For 16 films that contain sulfur, band gap, surface energy and electron affinity were calculated with PBE in CP2K 2026.2 and are given in the table.

```
crystal            crystal structure    film  band gap (eV)  surface energy (J/m²)  electron affinity (eV)
BaHfS3(11-20)                   P3m1   6.7 Å            2.2                  -0.03                    3.18
Sn2SeS(11-20)                   R-3m   4.2 Å            1.3                   0.13                    3.59
KTiS2(11-20)                    R-3m   3.7 Å            0.4                   0.16                    3.02
In2SeS(100)                   Pmn2_1   4.1 Å            1.1                   0.18                    4.51
Zn2Cd2HgS5(11-20)                R3m   4.1 Å            2.1                   0.23                    3.82
CdHgS2(11-20)                    R3m   8.4 Å            1.2                   0.25                    4.65
Ge2TeS(010)                       Cm  16.1 Å            0.9                   0.26                    3.92
TlBiS2(11-20)                   R-3m   8.3 Å            1.5                   0.27                    3.27
AlAgSeS(010)                      Cc  12.2 Å            1.7                   0.35                    4.15
CdS(11-20)                 NiAs type  15.3 Å            1.0                   0.37                    4.97
ZnS(10-10)                    P6_3mc   6.7 Å            2.1                   0.47                    3.86
SnS2(110)                      I-42d  13.0 Å            1.5                   0.49                    5.10
BaZrS3(001)                     Pnma  14.1 Å            1.0                   0.51                    4.79
ScCuS2(11-20)                   P3m1   7.4 Å            1.5                   0.57                    3.59
Hf2S3O(001)                     P2_1  19.7 Å            1.4                   0.67                    3.74
La2S2O(010)                     Pnma   6.1 Å            2.1                   0.81                    2.67
```

At the top of the range in surface energy stood La2S2O(010) with 0.81 J/m², and at the bottom BaHfS3(11-20) with -0.03 J/m². In this set, surface energy and electron affinity appeared unrelated.